The table contains 12 point defects in crystals that contain tin. For each crystal it shows the gap between filled and empty levels and distance to the site's neighbours, calculated with HSE06 in VASP.

```
crystal     crystal structure                             defect  gap between filled and empty levels (eV)  mean distance to neighbours (Å)
SiSn6O8                 F-43m                           16.7% Ge                                     2.377                             1.87
SrSnO3                   Imma                            16.7% S                                     2.231                             2.48
SnO2                   rutile                             25% Pd                                     1.824                             2.00
BaSnO3       cubic perovskite                            16.7% S                                     1.307                             2.46
Si2SnN4                    Cc          O-doped, cell of 28 atoms                                     0.942                             1.71
ZnSnP2                  I-42d                             25% Br                                     0.629                             2.89
ZnSnSb2                 I-42d         Ge-doped, cell of 40 atoms                                     0.568                             2.67
Sn4Se7S                     –  Sb-doped, sheet, cell of 36 atoms                                     0.000                             2.92
ZnCdSn2As4                I-4         Al-doped, cell of 40 atoms                                     0.000                             2.49
SnS2                    Fd-3m                           12.5% Au                                     0.000                             2.50
SiSn                    P-3m1                            6.25% P                                     0.000                             2.63
SnS                      Pnma         Zr-doped, cell of 32 atoms                                     0.000                             2.50
```

Split the table in two groups. The 4 crystals that contain oxygen have a mean gap between filled and empty levels of 1.935 eV, and all others have a mean of 0.267 eV. In general, the distance to the site's neighbours is smaller where the gap between filled and empty levels is larger, although there are exceptions. Compare ZnSnP2 with 25% Br and Al-doped ZnCdSn2As4. ZnSnP2 with 25% Br has the larger gap between filled and empty levels, 0.629 eV against 0.000 eV. Its distance to the site's neighbours, however, is larger: 2.89 Å against 2.49 Å.